SIESTA calculations with PBEsol give the effective hole mass, effective electron mass and minimum direct gap listed here for 12 crystals of four elements. Structures had been relaxed with PBE before these calculations. The atomic mass column is taken from the chemical formula alone.

```
crystal      structure  hole mass (mₑ)  electron mass (mₑ)  mean atomic mass (u)  minimum direct gap (eV)
BaSrMg4Bi4       P-3m1           0.081               0.032                 115.8                    0.398
Ga3In4BN8           Pm           0.157               0.075                  49.5                    0.354
Mg2SiSnP4           C2           0.328               0.357                  39.9                    1.550
Zn7HgSe4S4          Pm           0.331               0.111                  68.9                    1.125
Zn4CdSeS4          R3m           0.398               0.131                  58.1                    0.727
Al3Ga3In2N8         Pm           0.560               0.174                  39.5                    1.043
YAl2BiO6           R32           1.260               0.370                  44.8                    2.519
NaLaHf2O6         Amm2           1.415               0.815                  61.5                    3.909
Zn2In2CdO6         R3m           1.565               0.104                  51.7                    0.442
ZrHfTi2O8           Pm           1.764               1.342                  41.1                    3.395
SiGeN2O             Cm           2.748               0.546                  28.9                    3.401
MgZn4GeO6         P3m1           3.017               0.231                  37.9                    1.085
```

- Crystals with a larger effective electron mass mostly have a larger minimum direct gap as well.
- Compare Al3Ga3In2N8 and Zn7HgSe4S4: the effective electron mass is larger for Al3Ga3In2N8 (0.174 mₑ, against 0.111 mₑ), but the minimum direct gap is smaller (1.043 eV, against 1.125 eV).
- Averaged over the 6 crystals that contain oxygen, the effective electron mass is 0.568 mₑ. The remaining crystals average 0.147 mₑ.